Computed Poisson's ratio, bulk modulus and elastic constant C44 of selected crystals of space group Pm-3m

Using PET-OMat-S as implemented in UPET 0.3.1, the Poisson's ratio, bulk modulus and elastic constant C44 of 10 crystals of space group Pm-3m were calculated. The results are shown below.

```
crystal    Poisson's ratio  bulk modulus (GPa)  C44 (GPa)
Hf3VN4               0.262               255.7     110.54
Zr3NbC4              0.209               231.5     152.16
Al8Pt3Ru5            0.254               196.5     112.36
Cr3GaN               0.317               196.4      64.04
TiTa3P4              0.311               172.1      42.28
LiCo3C               0.287               167.8      58.20
NdB6                 0.245               165.4      61.41
Sc3InN               0.185               104.5      86.52
MgSn3S4              0.294                60.2      17.47
La3InB               0.321                42.9      18.58
```

Where the elastic constant C44 is higher, the bulk modulus is mostly higher as well. Sc3InN goes against this trend. Its elastic constant C44 is higher than that of TiTa3P4, 86.52 GPa against 42.28 GPa. Yet its bulk modulus is lower, 104.5 GPa against 172.1 GPa. The elastic constant C44 is highest for Zr3NbC4 and lowest for MgSn3S4, with values of 152.16 GPa and 17.47 GPa.